Transverse speed of sound, volume per atom, Poisson's ratio and elastic constant C12 for a set of crystals of space group Pm-3m

Below are the transverse speed of sound, volume per atom, Poisson's ratio and elastic constant C12 of 10 crystals of space group Pm-3m. All values come from PET-OMat-S calculations run in UPET 0.3.1.

| crystal | transverse speed of sound (km/s) | volume per atom (Å³) | Poisson's ratio | C12 (GPa) |
|---|---|---|---|---|
| K3SeF | 2.347 | 27.71 | 0.2331 | 8 |
| Sc3GaC | 4.554 | 18.03 | 0.1715 | 38 |
| YAg3B | 1.995 | 18.00 | 0.3558 | 54 |
| Sc3InN | 4.128 | 17.89 | 0.1847 | 52 |
| SrCd3O4 | 2.673 | 14.65 | 0.3013 | 74 |
| CdIr3N | 1.987 | 14.30 | 0.3731 | 187 |
| Ni3AgN | 2.668 | 11.15 | 0.3475 | 134 |
| MgNi3C | 3.251 | 11.05 | 0.3308 | 101 |
| Fe4N | 2.163 | 10.82 | 0.3755 | 90 |
| AlFe3C | 4.458 | 10.42 | 0.2485 | 100 |

On the whole, the transverse speed of sound goes down as the Poisson's ratio goes up: where the Poisson's ratio is higher, the transverse speed of sound is mostly lower. The trend does not hold for MgNi3C and K3SeF. The Poisson's ratio is 0.3308 for MgNi3C and 0.2331 for K3SeF, while the transverse speed of sound is 3.251 km/s for MgNi3C, which is higher than the 2.347 km/s of K3SeF. Looking at the Poisson's ratio, Fe4N comes out on top with 0.3755, and Sc3GaC comes last with 0.1715.